### Calculated minimum direct gaps for crystals that contain bismuth

The minimum direct gaps below were calculated for 9 crystals that contain bismuth with r2SCAN, using GPAW 26.7.0. The mean atomic mass column is derived from the formula, not computed.

| crystal | structure | mean atomic mass (u) | minimum direct gap (eV) |
|---|---|---|---|
| KSn2BiO6 | P4/mmm | 58.1 | 3.38 |
| BiOF | P4/nmm | 81.3 | 3.75 |
| LiMgBi | half-Heusler | 80.1 | 1.12 |
| Na3BiO4 | P2/c | 42.7 | 1.71 |
| Sr2NbBiO6 | I4/m | 57.3 | 2.42 |
| RbK2BiI6 | Fm-3m | 113.4 | 3.21 |
| Bi5Sb3Se12 | Pm | 117.9 | 1.17 |
| CsNb2BiO7 | P4/mmm | 58.2 | 2.51 |
| RbK2BiF6 | Fm-3m | 48.7 | 4.89 |

In this table, minimum direct gap and mean atomic mass show no clear relation. The minimum direct gap ranges from 1.12 eV for LiMgBi to 4.89 eV for RbK2BiF6. Mean minimum direct gap: 3.83 eV for the 3 crystals that contain potassium, 2.11 eV for the others.